Electron affinity, minimum direct gap and ionisation energy of films with (11-20) faces that contain sulfur

The electron affinity, minimum direct gap and ionisation energy of 11 films with (11-20) faces that contain sulfur were calculated with LDA, using GPAW, and are given in the table. Before these runs, each structure was relaxed with PBEsol.

```
crystal         crystal structure    film  electron affinity (eV)  minimum direct gap (eV)  ionisation energy (eV)
MgCdS2(11-20)                P3m1   8.2 Å                     4.3                      2.4                    6.65
ZnS(11-20)               wurtzite   9.5 Å                     3.8                      2.5                    6.34
CdZnS2(11-20)                 R3m   3.9 Å                     3.8                      2.5                    6.29
Zn3SeS2(11-20)               P3m1   5.8 Å                     3.9                      2.2                    6.09
Zn2SeS(11-20)                 R3m   5.8 Å                     4.0                      2.1                    6.03
MgCdTeS(11-20)               P3m1   8.6 Å                     4.3                      1.8                    6.03
CdHgTeS(11-20)               P3m1   8.7 Å                     4.6                      1.0                    5.67
In2CS(11-20)                  R3m   3.8 Å                     4.2                      1.6                    5.36
GeS(11-20)                    R3m  11.3 Å                     4.2                      0.9                    5.04
B2CS(11-20)                   R3m   8.7 Å                     4.2                      1.0                    4.75
CsLuS2(11-20)            P6_3/mmc   9.9 Å                     2.2                      1.9                    4.14
```

MgCdS2(11-20) has the highest ionisation energy at 6.65 eV. CsLuS2(11-20) has the lowest ionisation energy at 4.14 eV. On the whole, ionisation energy follows minimum direct gap: the larger the minimum direct gap, the higher the ionisation energy, with exceptions. One exception: the minimum direct gap of CsLuS2(11-20) is larger than that of CdHgTeS(11-20), 1.9 eV against 1.0 eV, yet its ionisation energy, 4.14 eV, is lower than 5.67 eV.